Here we compare 7 crystals that contain gallium by their minimum direct gaps. The values are not measured but calculated, with PBEsol+D3 in PySCF 2.15.1. The calculations use structures that had previously been relaxed with PBEsol. The mean atomic mass is not a result of the calculations. It follows directly from the chemical formula.

```
crystal	structure	mean atomic mass (u)	minimum direct gap (eV)
GaAlAs2	P-4m2	61.6	0.96
Al2GaAs2P	P3m1	50.8	1.35
GaAlP2	P3m1	39.7	1.53
GaN	wurtzite	41.9	1.82
ZnGa4CdO8	F-43m	41.8	1.94
GaN	rock salt	41.9	2.73
GaAlN2	P-4m2	31.2	2.79
```

On the whole, the mean atomic mass is lower where the minimum direct gap is larger, though the tendency is not without exceptions. Compare GaN (rock salt) with GaAlP2. The minimum direct gap of GaN (rock salt) is 2.73 eV, that of GaAlP2 1.53 eV, and yet the mean atomic mass of GaN (rock salt) (41.9 u) is higher than that of GaAlP2 (39.7 u). The minimum direct gap ranges from 0.96 eV for GaAlAs2 to 2.79 eV for GaAlN2.